A table of crystals of space group P4/nmm and their elastic constant C13, bulk modulus, elastic constant C44 and elastic constant C11

This table collects 8 crystals of space group P4/nmm together with their elastic constant C13, bulk modulus, elastic constant C44 and elastic constant C11. The values come from calculations with PBE+D3(BJ), run in the unnamed code.

| crystal | C13 (GPa) | bulk modulus (GPa) | C44 (GPa) | C11 (GPa) |
|---|---|---|---|---|
| LaBiTe2O | 33.2 | 55.0 | 6.9 | 105.51 |
| LuBiS2O | 37.6 | 73.0 | 11.7 | 154.84 |
| YIO | 12.8 | 36.1 | 13.1 | 131.64 |
| YBiS2O | 36.0 | 71.5 | 14.2 | 153.71 |
| PbO | 15.5 | 29.2 | 16.5 | 64.71 |
| LaIO | 18.0 | 32.2 | 17.5 | 106.45 |
| CdSe | 25.2 | 32.7 | 19.7 | 57.83 |
| ZnSe | 19.5 | 28.8 | 20.9 | 87.64 |

Of all the crystals in the table, LuBiS2O has the highest bulk modulus, 73.0 GPa, and ZnSe has the lowest, 28.8 GPa. Crystals with a higher elastic constant C44 mostly have a lower bulk modulus.

The trend is not followed by CdSe and PbO. The elastic constant C44 of CdSe is higher (19.7 GPa, against 16.5 GPa for PbO), while the bulk modulus of CdSe, at 32.7 GPa, is higher than the 29.2 GPa of PbO. Averaged over the 3 crystals that contain bismuth, the bulk modulus is 66.5 GPa. Over all the others, it is 31.8 GPa.